# Crystals that contain aluminium: band gaps

For 8 crystals that contain aluminium, the band gaps were calculated with PBE+D3(BJ) using the unnamed plane-wave code, and the results are collected in the table below. The column for mean atomic mass follows from each formula alone and is independent of the calculations.

```
crystal         structure  mean atomic mass (u)  band gap (eV)
Al2GaIn9Te3Se9       P31m                  93.8           0.52
AlB3As2P2            Pmm2                  33.9           0.00
Al2B2AsN3            Pmm2                  24.1           0.83
AlB2P3              P-6m2                  23.6           0.00
AlN             rock salt                  20.5           4.69
AlBN2                Imm2                  16.5           2.35
Al3B5N8                Pm                  15.4           2.38
AlHO2              Cmc2_1                  15.0           5.45
```

On balance, a higher mean atomic mass goes with a smaller band gap in this set. An exception is Al2GaIn9Te3Se9 compared with AlB2P3: although the mean atomic mass of Al2GaIn9Te3Se9 is higher (93.8 u against 23.6 u), its band gap is larger (0.52 eV against 0.00 eV). Splitting the table, the 5 entries that contain boron average 1.11 eV in band gap, compared with 3.55 eV for the others.